We ran PBE calculations in SIESTA 5.4.2 for 7 point defects in crystals that contain oxygen. The table shows the resulting defect formation energy and gap between filled and empty levels.

\begin{tabular}{lrrrr}
\hline
crystal & crystal structure & defect & defect formation energy (eV) & gap between filled and empty levels (eV) \\
\hline
Al2SiO5 & Pnnm & Al vacancy (6-fold site), cell of 31 atoms & 11.8 & 0.00 \\
HfSiO4 & Cmmm & Si vacancy, cell of 23 atoms & 11.2 & 0.00 \\
LiTaO3 & R3c & Li vacancy, cell of 39 atoms & 5.0 & 0.00 \\
Si2GeSnO8 & Cmm2 & Sn-on-Si antisite (site 2 of 2), cell of 24 atoms & 4.7 & 2.10 \\
Al2O3 & R-3c & O vacancy, cell of 39 atoms & 1.8 & 3.93 \\
KNaSb2O6 & R3 & Na-on-K antisite, cell of 40 atoms & 0.1 & 2.50 \\
TaNbO5 & P2\_1/m & Ta-on-Nb antisite, cell of 28 atoms & -0.7 & 1.87 \\
\hline
\end{tabular}

The Al vacancy in Al2SiO5 has the highest defect formation energy here (11.8 eV). The Ta-on-Nb antisite in TaNbO5 has the lowest (−0.7 eV). A larger gap between filled and empty levels mostly goes with a lower defect formation energy here. The O vacancy in Al2O3 breaks the pattern when set beside the Ta-on-Nb antisite in TaNbO5. Its gap between filled and empty levels is larger (3.93 eV against 1.87 eV). Its defect formation energy, however, is higher (1.8 eV against −0.7 eV). Among the entries, 3 contain silicon. Their defect formation energy averages 9.2 eV, while the other crystals average 1.6 eV.

No charged defects are considered. Each energy is for atoms exchanged with the pure elements.